## Computed elastic constant C33, Poisson's ratio, mean nearest-neighbour distance and elastic constant C12 for crystals of space group I4/mmm

Calculations with PET-MAD-S 1.6, run in UPET 0.3.1, provide the elastic constant C33, Poisson's ratio, mean nearest-neighbour distance and elastic constant C12 of the 10 crystals of space group I4/mmm below.

| crystal | C33 (GPa) | Poisson's ratio | mean nearest-neighbour distance (Å) | C12 (GPa) |
|---|---|---|---|---|
| KNaGa3 | 43.2 | 0.240 | 2.828 | 11.3 |
| Ca2Sb | 103.5 | 0.213 | 3.207 | 19.4 |
| In3AsP2 | 150.3 | 0.260 | 2.740 | 57.8 |
| V2Ga | 202.9 | 0.335 | 2.575 | 151.1 |
| YPd2Si2 | 203.9 | 0.308 | 2.534 | 71.2 |
| Nb2Ru | 254.8 | 0.321 | 2.777 | 149.0 |
| Sc2InN3 | 321.5 | 0.218 | 2.228 | 64.9 |
| Sc2GaN3 | 358.3 | 0.206 | 2.140 | 45.8 |
| Sc2AlN3 | 398.4 | 0.163 | 2.074 | 42.4 |
| HfTi2C3 | 486.4 | 0.192 | 2.161 | 125.7 |

The mean nearest-neighbour distance and the elastic constant C33 mostly run in opposite directions: a larger mean nearest-neighbour distance usually comes with a lower elastic constant C33. One exception involves Nb2Ru and V2Ga. The mean nearest-neighbour distance of Nb2Ru (2.777 Å) exceeds that of V2Ga (2.575 Å), while its elastic constant C33 (254.8 GPa) is higher than that of V2Ga (202.9 GPa). The mean elastic constant C33 is 359.4 GPa for the 3 crystals that contain nitrogen and 206.4 GPa for all other entries.